### Crystals of space group Pnma that contain iodine: calculated lattice parameter a and lattice parameter b

The lattice parameter a and lattice parameter b shown here for 6 crystals of space group Pnma that contain iodine were obtained by calculation, with PBEsol as the method and GPAW as the program.

```
crystal    a (Å)  b (Å)
PbI2      8.6024   4.92
BaI2      8.7875   5.25
CsBaI3    9.0801   5.25
RbBaI3    9.0875   5.14
CsPbI3   10.4260   4.76
CsI3     10.8341   6.80
```

The lattice parameter a and the lattice parameter b do not appear to be connected in any evident way here. No crystal in the table exceeds CsI3 in lattice parameter a, which reaches 10.8341 Å there, and none falls below PbI2, at 8.6024 Å.